Listed below are 19 crystals of space group Cm with their mean nearest-neighbour distance, density and effective hole mass, as obtained from PBE calculations in VASP. Mean atomic mass: obtained from the formula, not computed.

```
crystal        mean atomic mass (u)  mean nearest-neighbour distance (Å)  density (g/cm³)  hole mass (mₑ)
Cd6Te5S                         112                               2.7661             5.41            0.16
Cs5AgSe2S                       107                               3.1324             3.86            2.30
Zn2CdTe3                        104                               2.7069             5.46            0.18
Cd6Te3Se2S                      104                               2.6982             5.35            0.14
MgZn5Te6                         93                               2.6860             5.09            0.25
Lu4S5O                           88                               2.4927             6.92            0.49
Zn3HgSe2S2                       77                               2.4430             5.47            0.26
AlInSbP                          74                               2.5285             4.37            0.12
Ga8SbAsP6                        59                               2.4023             4.39            0.17
Al2Ga4SbAs2P3                    58                               2.4272             4.17            0.18
La2LuAlO6                        58                               2.0803             6.46            1.95
AlGa3AsP3                        50                               2.3935             3.90            0.21
Zn3Be3Se2S4                      42                               2.1895             3.86            0.43
ScAlGaInN4                       39                               2.1455             6.07            0.62
ScGa2N3                          38                               1.9890             4.92            0.83
Al3AsP2                          36                               2.3973             2.78            0.31
ScAl2Ga3N6                       33                               1.9390             4.58            1.44
NbVO5                            32                               1.7732             3.93            2.28
ScAl3O6                          22                               1.8775             3.71            2.44
```

- Crystals with a larger mean nearest-neighbour distance tend to have a higher mean atomic mass.
- Against the trend, Al3AsP2, although its mean nearest-neighbour distance (2.3973 Å) is larger than that of La2LuAlO6 (2.0803 Å), has a mean atomic mass of 36 u, which is lower than the 58 u of La2LuAlO6.
- For Zn3HgSe2S2 and Al3AsP2, the mean nearest-neighbour distance is 2.4430 Å and 2.3973 Å respectively, nearly the same, whereas the mean atomic mass is 77 u and 36 u.